# Band gaps computed for crystals that contain oxygen

Table 1 gives calculated values of band gaps for 8 crystals that contain oxygen. The calculations used HSE06 and were run in the unnamed code. All calculations start from structures that had been relaxed with PBE. Unlike the other columns, the mean atomic mass comes from the formula alone.

```
crystal	structure	band gap (eV)	mean atomic mass (u)
Cd2Sb2O7	C2/m	2.42	52.8
CaTi2PbO6	P4/mmm	3.31	43.9
LuYSc2O6	P4/mmm	3.86	45.0
FeO	P4_2/mmc	0.00	35.9
ScTaPb2O6	Amm2	3.89	73.6
BaZrAl2O6	P4/mmm	2.98	37.9
GdGaO3	R3c	5.04	55.0
LaHO	Fddd	3.25	52.0
```

In most cases, a larger band gap goes with a higher mean atomic mass. The trend does not hold for CaTi2PbO6 relative to Cd2Sb2O7. The band gap is larger for CaTi2PbO6 (3.31 eV) than for Cd2Sb2O7 (2.42 eV). The mean atomic mass of CaTi2PbO6 (43.9 u) is nonetheless lower than that of Cd2Sb2O7 (52.8 u). A similar band gap does not imply a similar mean atomic mass. LuYSc2O6 and ScTaPb2O6 have band gaps of 3.86 eV and 3.89 eV but mean atomic masses of 45.0 u and 73.6 u. The calculations do not establish that all of these crystals can be made. Several exist only as theoretical structures.